Here are 7 crystals of space group R-3m that contain gallium with their volume per atom, net spin moment per atom outside the frozen 4f shells and formation energy. The values were calculated with PBE, using VASP 6.6.1. The mean atomic mass is not a result of the calculations. It follows directly from the formula.

| crystal | volume per atom (Å³) | net moment per atom, without frozen 4f (μB) | formation energy (eV/atom) | mean atomic mass (u) |
|---|---|---|---|---|
| Nd2Cr15Ga2 | 14.2 | 0.000 | 0.27 | 63.57 |
| Ho2Cr15Ga2B3 | 12.9 | 0.000 | 0.01 | 58.26 |
| Sm2Cr15Ga2C3 | 12.8 | 0.000 | -0.03 | 57.10 |
| Tb2Ga2Co15C3 | 11.9 | 0.685 | -0.09 | 62.61 |
| Sm2Ga2Fe15C3 | 12.6 | 1.362 | -0.11 | 59.72 |
| Tm2V3Mn2Ga12 | 16.7 | 0.048 | -0.20 | 75.64 |
| SmGa2Ni9 | 13.1 | 0.134 | -0.21 | 68.17 |

As a rough guide, the crystals whose net spin moment per atom outside the frozen 4f shells is larger are mostly the ones whose formation energy is lower. The tendency does not hold for Tb2Ga2Co15C3 and Tm2V3Mn2Ga12. Although Tb2Ga2Co15C3 has a larger net spin moment per atom outside the frozen 4f shells (0.685 μB against 0.048 μB), its formation energy (-0.09 eV/atom) is higher than that of Tm2V3Mn2Ga12 (-0.20 eV/atom). The same kind of exception shows up for Sm2Ga2Fe15C3 and SmGa2Ni9. Going by net spin moment per atom outside the frozen 4f shells, Sm2Ga2Fe15C3 is ahead with 1.362 μB to 0.134 μB, and still its formation energy of -0.11 eV/atom is higher than the -0.21 eV/atom we get for SmGa2Ni9.